This table gives calculated density and mean nearest-neighbour distance for 10 crystals of four elements. The method is LDA, and the program is CP2K 2026.2. The mean atomic mass is not a calculated result. It follows directly from the formula.

```
crystal	density (g/cm³)	mean nearest-neighbour distance (Å)	mean atomic mass (u)
Ga2GeBi2Te7 (P-3m1)	7.36	2.914	126.9
Sn3Pb3SeS5 (Cm)	6.93	2.800	101.4
AlGa3InSb5 (Pm)	5.49	2.636	96.0
GaIn3Se3S (P3m1)	5.42	2.555	85.4
Ga4Sb2AsP (I-4)	5.41	2.435	78.5
Zn3HgSeS3 (P3m1)	5.69	2.342	71.5
GaTlCu2S4 (I-4)	5.63	2.294	66.2
AlIn3AsN3 (Pm)	6.16	2.077	61.0
MgZnCd2S4 (R3m)	4.10	2.406	55.3
ScAlInN3 (Cc)	4.93	1.954	38.1
```

Ga2GeBi2Te7 has the largest mean nearest-neighbour distance in the table, 2.914 Å, and ScAlInN3 has the smallest, at 1.954 Å. As a rule, though not without exceptions, a higher mean atomic mass goes with a larger mean nearest-neighbour distance in this table. Compare GaTlCu2S4 with MgZnCd2S4: a higher mean atomic mass for GaTlCu2S4 (66.2 u against 55.3 u) comes with a smaller mean nearest-neighbour distance (2.294 Å against 2.406 Å).